The table below gives the effective hole mass, c-axis thermal expansion coefficient at 300 K and static permittivity of 6 crystals that contain lithium, calculated with PBEsol in VASP.

```
crystal  structure  hole mass (mₑ)  c-axis thermal expansion coefficient at 300 K (×10⁻⁶/K)  static relative permittivity
Li3P      P6_3/mmc             0.7                                                     16.4                         11.58
Li3As     P6_3/mmc             0.5                                                     16.4                         11.97
LiNbO2    P6_3/mmc             0.6                                                     17.7                         14.48
LiO       P6_3/mmc             2.8                                                     21.1                          8.99
Li3N      P6_3/mmc             1.2                                                     21.2                         13.07
CsLiSe      P4/nmm             0.9                                                     25.9                          9.15
```

Although their c-axis thermal expansion coefficients at 300 K are almost equal, at 21.1 ×10⁻⁶/K and 21.2 ×10⁻⁶/K, LiO and Li3N differ clearly in effective hole mass: 2.8 mₑ against 1.2 mₑ. Where the c-axis thermal expansion coefficient at 300 K is larger, the effective hole mass is generally larger too. CsLiSe is an exception: its c-axis thermal expansion coefficient at 300 K is larger than that of LiO (25.9 ×10⁻⁶/K against 21.1 ×10⁻⁶/K), yet its effective hole mass is smaller (0.9 mₑ against 2.8 mₑ).